For 6 crystals of four elements, the elastic constant C12, Young's modulus and formation energy below were calculated with r2SCAN+rVV10 in the unnamed code.

| crystal | structure | C12 (GPa) | Young's modulus (GPa) | formation energy (eV/atom) |
|---|---|---|---|---|
| ScInGe2S5 | P3m1 | 44.4 | 36 | -0.92 |
| LaBiI2O2 | P4mm | 33.2 | 47 | -2.22 |
| InGe2SbS5 | P3m1 | 48.4 | 48 | -0.41 |
| HfTiPb2O6 | P4mm | 89.8 | 150 | -2.71 |
| Sr2ZrTiO6 | P4/mmm | 127.8 | 274 | -3.55 |
| Sr2HfGeO6 | Fm-3m | 112.7 | 291 | -3.16 |

The highest formation energy belongs to InGe2SbS5, the lowest to Sr2ZrTiO6. The elastic constant C12 tends to be lower where the formation energy is higher. InGe2SbS5 runs against this: its formation energy is higher than that of LaBiI2O2 (-0.41 eV/atom against -2.22 eV/atom), but its elastic constant C12 is higher (48.4 GPa against 33.2 GPa). Averaged over the 3 crystals that contain germanium, the formation energy is -1.50 eV/atom. The remaining crystals average -2.83 eV/atom.